For 10 elemental crystals, the maximum zone-centre phonon frequency without LO shift, c-axis phonon-limited resistivity at 300 K, c-axis product of resistivity and mean free path and electron mean free path at 300 K were calculated with PBEsol using the unnamed plane-wave code. The results are given in the table below.

| crystal | structure | max. phonon at Γ, no LO shift (cm⁻¹) | c-axis phonon-limited resistivity at 300 K (μΩ cm) | c-axis product of resistivity and mean free path (×10⁻¹⁶ Ω m²) | electron mean free path at 300 K (nm) |
|---|---|---|---|---|---|
| Ru | hcp | 265.13 | 5.1 | 3.779 | 9 |
| Os | hcp | 222.46 | 5.4 | 4.314 | 9 |
| Rh | P6_3/mmc | 252.93 | 6.7 | 3.440 | 6 |
| Sc | hcp | 235.57 | 24.8 | 5.057 | 2 |
| Cu | P6_3/mmc | 264.69 | 1.9 | 6.985 | 37 |
| Ir | hcp | 203.86 | 5.7 | 2.703 | 6 |
| Re | hcp | 117.49 | 9.9 | 4.473 | 6 |
| Tc | hcp | 147.25 | 11.1 | 3.797 | 4 |
| Cu | hcp | 262.93 | 2.0 | 6.637 | 33 |
| Hf | hcp | 105.06 | 28.0 | 11.273 | 5 |

The data gave no indication that the electron mean free path at 300 K and the c-axis product of resistivity and mean free path were related.